Worked example: distance to the site's neighbours and change in volume per atom of point defects in crystals that contain silicon

In this exercise we look at 11 point defects in crystals that contain silicon. For each one, the distance to the site's neighbours and change in volume per atom were calculated with PET-OMat-S, using UPET.

```
crystal     crystal structure                                            defect  mean distance to neighbours (Å)  change in volume (%)
Si7Sn                     R3m  3.57% Co, +1% biaxial strain in the (0001) plane                           2.2614                -1.188
PtSi                     Pnma                                          12.5% Cu                           2.6420                -1.135
Si4Ge                    R-3m                         P-doped, cell of 30 atoms                           2.3644                -0.602
Co3PtSi4                   R3                                          6.25% Ni                           2.6247                -0.160
NiMoSi           half-Heusler                        Ge-doped, cell of 24 atoms                           2.4722                 0.742
SiGe9                     R3m                        As-doped, cell of 40 atoms                           2.5569                 0.848
Al2SiO5                  Pnma                        Ge-doped, cell of 32 atoms                           1.7545                 1.450
Si2GeSn3N8               Imm2                        Bi-doped, cell of 28 atoms                           2.2186                 1.947
SiO2                   rutile                        Mg-doped, cell of 48 atoms                           1.9679                 2.137
SiC                    P6_3mc   25% B, +4.5% biaxial strain in the (0001) plane                           2.0446                 3.743
Si2GeN4                    Pm                        Ce-doped, cell of 28 atoms                           2.1360                 6.092
```

The largest distance to the site's neighbours in the table belongs to PtSi with 12.5% Cu (2.6420 Å). The smallest belongs to Ge-doped Al2SiO5 (1.7545 Å). Comparing the columns, crystals with a larger distance to the site's neighbours mostly have a smaller change in volume per atom. A departure from this is found for Co3PtSi4 with 6.25% Ni and Si7Sn with 3.57% Co. Although the distance to the site's neighbours of Co3PtSi4 with 6.25% Ni is larger (2.6247 Å versus 2.2614 Å), its change in volume per atom is larger (-0.160 % versus -1.188 %).